**Distance to the site's neighbours, change in volume per atom and substitution energy of oxygen-doped crystals that contain carbon, calculated values**

I computed the distance to the site's neighbours, change in volume per atom and substitution energy for 12 oxygen-doped crystals that contain carbon with SevenNet-l3i5, using SevenNet, and collect the results in the following table.

<table>
<tr><th>crystal</th><th>crystal structure</th><th>defect</th><th>mean distance to neighbours (Å)</th><th>change in volume (%)</th><th>substitution energy (eV)</th></tr>
<tr><td>Nb2CN</td><td>Amm2</td><td>O-doped, cell of 24 atoms</td><td>2.4030</td><td>0.943</td><td>-1.720</td></tr>
<tr><td>Ti3CN2</td><td>P-3m1</td><td>O-doped, cell of 24 atoms</td><td>2.2098</td><td>0.233</td><td>-1.528</td></tr>
<tr><td>Nb2PC</td><td>P6_3/mmc</td><td>O-doped, cell of 32 atoms</td><td>2.3022</td><td>0.164</td><td>-1.368</td></tr>
<tr><td>Zr2NbCN2</td><td>Imm2</td><td>O-doped, cell of 30 atoms</td><td>2.3717</td><td>0.118</td><td>-1.256</td></tr>
<tr><td>TiTa2C3</td><td>C2/m</td><td>O-doped, −0.75% biaxial strain in the (11-20) plane, cell of 24 atoms</td><td>2.3163</td><td>0.115</td><td>-1.171</td></tr>
<tr><td>Ta2CN</td><td>Cmc2_1</td><td>O-doped, cell of 32 atoms</td><td>2.3147</td><td>0.025</td><td>-1.043</td></tr>
<tr><td>HfTa3C4</td><td>Pm-3m</td><td>O-doped, cell of 32 atoms</td><td>2.3409</td><td>-0.101</td><td>-1.800</td></tr>
<tr><td>Zr3HfCN3</td><td>R3m</td><td>O-doped, cell of 32 atoms</td><td>2.3536</td><td>-0.124</td><td>-1.325</td></tr>
<tr><td>ZrHf2CN</td><td>R3m</td><td>O-doped, cell of 35 atoms</td><td>2.3260</td><td>-0.298</td><td>-1.444</td></tr>
<tr><td>HfNb2CN2</td><td>P-3m1</td><td>O-doped, cell of 24 atoms</td><td>2.3422</td><td>-0.736</td><td>-1.463</td></tr>
<tr><td>Zr3C2N</td><td>P-31m</td><td>O-doped, cell of 36 atoms</td><td>2.3788</td><td>-0.754</td><td>-4.073</td></tr>
<tr><td>TaNbC2</td><td>P-6m2</td><td>O-doped, cell of 32 atoms</td><td>2.2142</td><td>-0.862</td><td>-1.627</td></tr>
</table>

The substitution energy and the distance to the site's neighbours do not appear to be related in any clear way here. The substitution energy is highest for O-doped Ta2CN, with -1.043 eV, and lowest for O-doped Zr3C2N, with -4.073 eV.

Each defect is neutral, and any atom added or removed is exchanged with its pure element.